## Calculated formation energy and mean nearest-neighbour distance of crystals of space group P2/m that contain tin

For 7 crystals of space group P2/m that contain tin, the table gives the formation energy and mean nearest-neighbour distance, as calculated with PBEsol in VASP.

```
crystal       formation energy (eV/atom)  mean nearest-neighbour distance (Å)
GeSnTe2                          -0.1740                                 3.01
CsRbSnPbCl6                      -1.4989                                 2.92
Sn2Pb2P2BrCl                     -0.3812                                 2.89
InAgAuSn                         -0.1156                                 2.81
InAu2PdSn4                       -0.2336                                 2.74
PdPt5Sn8                         -0.5365                                 2.70
Pd5PtSn8                         -0.4946                                 2.70
```

There is no clear relation between the formation energy and the mean nearest-neighbour distance of these crystals.